## Minimum direct gaps of crystals of 5 elements

Calculations with RPBE, run in VASP, gave the minimum direct gaps of 7 crystals of 5 elements, which are listed in the table. The geometries came from an earlier relaxation with r2SCAN. Unlike the other columns, the mean atomic mass did not come from the calculations. It followed directly from the formula.

```
crystal               minimum direct gap (eV)  mean atomic mass (u)
Zn2CdHg3Se3S3 (P31m)                     0.30                  98.2
CsRbSnI5Br (Imm2)                        0.36                 116.8
CsRbSnI5F (Imm2)                         0.79                 110.1
Zn2CdSn3Se3S3 (P31m)                     1.08                  77.7
Ca3Zn2CdSe3S3 (P31m)                     1.72                  58.0
Mg3Zn2CdSe3S3 (P31m)                     1.98                  54.1
YAlGaInO6 (R3)                           3.06                  39.6
```

On the whole, the mean atomic mass was lower where the minimum direct gap was larger, although the tendency was not strict. The tendency did not hold for CsRbSnI5Br and Zn2CdHg3Se3S3. Although the minimum direct gap of CsRbSnI5Br was larger (0.36 eV, compared with 0.30 eV), its mean atomic mass came out higher (116.8 u, compared with 98.2 u).